### Table of calculated formation energy and minimum direct gap for crystals that contain tellurium

Calculations with PBE in GPAW were carried out for 11 crystals that contain tellurium. The table gives the resulting formation energy and minimum direct gap. The column for mean atomic mass is computed from the formula of each crystal and is independent of the method used.

| crystal | formation energy (eV/atom) | minimum direct gap (eV) | mean atomic mass (u) |
|---|---|---|---|
| Sc2BeP2Te (P-6m2) | -0.807 | 1.31 | 48.1 |
| AlAgTeSe (Cc) | -0.479 | 1.01 | 85.4 |
| CdPb3Te3S (Pmm2) | -0.299 | 0.91 | 143.6 |
| LiInTe2 (P-4m2) | -0.629 | 0.84 | 94.2 |
| LiIn2AgTe4 (I-4) | -0.465 | 0.77 | 106.9 |
| Pb8Te7Se (C2/m) | -0.418 | 0.73 | 164.4 |
| AlInAg2Te4 (I-4) | -0.328 | 0.53 | 108.5 |
| ZnHgSnTe3 (P3m1) | -0.203 | 0.46 | 127.9 |
| GaTlTeS (Pm) | -0.234 | 0.45 | 108.4 |
| Zn5HgTe6 (P3m1) | -0.403 | 0.40 | 107.8 |
| Ge3TeS2 (P-3m1) | -0.148 | 0.17 | 68.3 |

As a rule, the crystals whose minimum direct gap is larger are those whose formation energy is lower. The tendency is not without exceptions. One departure from the trend concerns CdPb3Te3S and Pb8Te7Se. With a minimum direct gap of 0.91 eV, CdPb3Te3S lies above Pb8Te7Se at 0.73 eV, but its formation energy, -0.299 eV/atom, is higher than that of Pb8Te7Se, -0.418 eV/atom. Averaged over the 3 crystals that contain sulfur, the formation energy is -0.227 eV/atom. For the others, the average is -0.467 eV/atom. No crystal in the table exceeds the formation energy of Ge3TeS2, which is -0.148 eV/atom, and none falls below that of Sc2BeP2Te, which is -0.807 eV/atom.